## Tantalum-doped crystals that contain titanium: substitution energy and density of states near the Fermi level

For this exercise I calculated the substitution energy and density of states near the Fermi level of 16 tantalum-doped crystals that contain titanium with PBE, running VASP, and collected the results in the table below.

<table>
<tr><th>crystal</th><th>crystal structure</th><th>defect</th><th>substitution energy (eV)</th><th>DOS within 0.4 eV of the Fermi level (states/eV per atom)</th></tr>
<tr><td>HfTiSi4</td><td>P2/c</td><td>Ta-doped, cell of 24 atoms</td><td>0.100</td><td>0.29</td></tr>
<tr><td>TiSi2</td><td>Cmcm</td><td>Ta-doped, cell of 30 atoms</td><td>0.745</td><td>0.31</td></tr>
<tr><td>ZrHfTi2Si8</td><td>Cm</td><td>Ta-doped, cell of 24 atoms</td><td>0.852</td><td>0.32</td></tr>
<tr><td>Ti4Si7Ge</td><td>C2</td><td>Ta-doped, cell of 24 atoms</td><td>0.200</td><td>0.32</td></tr>
<tr><td>TiAl3</td><td>I4/mmm</td><td>Ta-doped, cell of 32 atoms</td><td>0.611</td><td>0.36</td></tr>
<tr><td>ZrTi2N3</td><td>P-3m1</td><td>Ta-doped, cell of 24 atoms</td><td>1.409</td><td>0.40</td></tr>
<tr><td>TiN</td><td>rock salt</td><td>Ta-doped, cell of 32 atoms</td><td>1.543</td><td>0.42</td></tr>
<tr><td>TiRuO4</td><td>Cmmm</td><td>Ta-doped, cell of 24 atoms</td><td>−0.072</td><td>0.51</td></tr>
<tr><td>TiNbSi2</td><td>Immm</td><td>Ta-doped, cell of 32 atoms</td><td>0.233</td><td>0.52</td></tr>
<tr><td>TiNbSiGe</td><td>Cm</td><td>Ta-doped, cell of 32 atoms</td><td>0.708</td><td>0.54</td></tr>
<tr><td>TiAs</td><td>P6_3/mmc</td><td>Ta-doped, cell of 32 atoms</td><td>1.195</td><td>0.54</td></tr>
<tr><td>TiNbN2</td><td>Pmm2</td><td>Ta-doped, cell of 32 atoms</td><td>0.041</td><td>0.57</td></tr>
<tr><td>TiSi</td><td>Cmmm</td><td>Ta-doped, cell of 32 atoms</td><td>0.615</td><td>0.62</td></tr>
<tr><td>TiAl2CoPt2</td><td>Amm2</td><td>Ta-doped, cell of 36 atoms</td><td>0.948</td><td>0.68</td></tr>
<tr><td>TiCrCo4</td><td>F-43m</td><td>Ta-doped, cell of 24 atoms</td><td>0.113</td><td>1.48</td></tr>
<tr><td>HfTi3</td><td>P4/mmm</td><td>Ta-doped, cell of 32 atoms</td><td>0.070</td><td>1.69</td></tr>
</table>

Sorting the table by substitution energy does not bring the density of states near the Fermi level values into any recognizable order. Of all entries, Ta-doped HfTi3 has the highest density of states near the Fermi level, at 1.69 states/eV per atom, and Ta-doped HfTiSi4 the lowest, at 0.29 states/eV per atom. The defects are neutral, and their energies are given for atoms exchanged with the pure elements.